Crystals of four elements: band gap, density of states near the Fermi level, minimum optical phonon frequency and volume per atom

Below are band gap, density of states near the Fermi level, minimum optical phonon frequency and volume per atom for 7 crystals of four elements. They come from calculations with PBE, carried out in VASP.

```
crystal            band gap (eV)  DOS within 0.2 eV of the Fermi level (states/eV per atom)  min. optical phonon at Γ (cm⁻¹)  volume per atom (Å³)
GaSbAsN (Pmm2)              0.00                                                      0.251                               85                 20.07
TaWMoN3 (R3)                0.00                                                      0.504                              154                 10.51
LuScBiSb (R3m)              0.00                                                      0.177                               92                 27.83
TiCoPtMo (F-43m)            0.00                                                      1.217                              143                 14.21
Zn2PbSe2S (P-3m1)           0.00                                                      0.061                             −116                 21.55
TiZnNiCu (P4mm)             0.00                                                      0.730                              136                 13.51
WMoSi2Ge2 (P4mm)            0.00                                                      0.159                              131                 14.51
```

On the whole, the minimum optical phonon frequency falls as the volume per atom rises: where the volume per atom is larger, the minimum optical phonon frequency is mostly lower. LuScBiSb and GaSbAsN go against this tendency. LuScBiSb has the larger volume per atom (27.83 Å³ against 20.07 Å³), yet its minimum optical phonon frequency is higher (92 cm⁻¹ against 85 cm⁻¹). The phonon frequencies in the table follow the usual convention, with imaginary frequencies written as negative numbers. If one is present, this form of the structure is not stable.